Below are the minimum optical phonon frequency and maximum zone-centre phonon frequency without LO shift for 11 crystals that contain nitrogen, calculated with MACE-MPA-0 as implemented in MACE. The mean atomic mass is included for reference and follows from the formula, not from any calculation.

| crystal | mean atomic mass (u) | min. optical phonon at Γ (cm⁻¹) | max. phonon at Γ, no LO shift (cm⁻¹) |
|---|---|---|---|
| Lu2Al3N5 (Immm) | 50.09 | -213.4 | 750.62 |
| ZrIn2S2N2 (P-6m2) | 59.00 | -190.7 | 568.57 |
| ScAlGa2N4 (P4mm) | 33.43 | -120.6 | 697.18 |
| Ag3NO4 (P-43n) | 50.20 | -33.0 | 677.19 |
| Nb2W3C2N3 (P-6m2) | 80.34 | 53.5 | 469.13 |
| Al3In2BN6 (P3m1) | 33.79 | 55.1 | 1013.36 |
| Hf3N4 (I-43d) | 84.50 | 92.4 | 642.63 |
| InAlN2 (Pmn2_1) | 42.45 | 95.5 | 702.50 |
| VMoN2 (P-6m2) | 43.73 | 96.7 | 569.09 |
| Sc3GaN4 (P-6m2) | 32.58 | 142.2 | 562.28 |
| LaN2 (I4/mmm) | 55.64 | 163.7 | 1201.41 |

Comparing the minimum optical phonon frequency with the mean atomic mass row by row, no consistent pattern shows up. In the phonon table, any negative frequency should be read as an imaginary one. An imaginary frequency means the structure is not stable in this form. Whether all of these crystals can actually be made is not something these calculations can answer, and some have so far existed only on paper.